We calculated the substitution energy, change in volume per atom and distance to the site's neighbours of 17 boron-doped crystals with r2SCAN+D3(BJ). The calculations used the unnamed code. The table gives the results.

```
crystal     crystal structure                     defect  substitution energy (eV)  change in volume (%)  mean distance to neighbours (Å)
InSe                    P-6m2  B-doped, cell of 32 atoms                      4.83                 -1.33                            2.271
Mg2SiSnO6                  R3  B-doped, cell of 40 atoms                      4.60                  1.27                            2.170
LiNbO3                    R3c  B-doped, cell of 40 atoms                      3.22                 -1.22                            2.151
SnSe2               CdI2 type  B-doped, cell of 27 atoms                      2.77                  0.39                            2.530
SiS2                   P2_1/c  B-doped, cell of 36 atoms                      2.42                 -1.64                            1.932
ZrHf3Nb4N8              P-6m2  B-doped, cell of 32 atoms                      2.19                  0.96                            2.240
GeN2                     Pa-3  B-doped, cell of 24 atoms                      2.04                  3.06                            1.409
InAs              zinc blende  B-doped, cell of 32 atoms                      1.89                 -4.20                            2.158
Sb2Te3                   R-3m  B-doped, cell of 35 atoms                      1.85                 -0.25                            3.151
Si4GeC3                 P-43m  B-doped, cell of 64 atoms                      1.71                 -1.08                            1.867
Hf2TiC3                I4/mmm  B-doped, cell of 30 atoms                      1.47                  0.68                            2.315
Mg4CdO5                  I4/m  B-doped, cell of 40 atoms                      1.10                 -0.47                            1.997
ZrMoN2                  P-6m2  B-doped, cell of 36 atoms                      1.07                  0.52                            2.285
HfTa2C3                I4/mmm  B-doped, cell of 30 atoms                      0.85                  0.59                            2.268
Ge3N4                    P31c  B-doped, cell of 28 atoms                      0.77                 -4.04                            1.604
SnO                    P4/nmm  B-doped, cell of 32 atoms                      0.08                 -0.79                            1.730
CaZnC2O6                  R-3  B-doped, cell of 40 atoms                     -0.68                  0.32                            1.359
```

We find no clear link between change in volume per atom and distance to the site's neighbours in these crystals. The change in volume per atom ranges from -4.20 % for B-doped InAs to 3.06 % for B-doped GeN2.

Defect energies are for neutral defects, with atoms exchanged with the pure elements.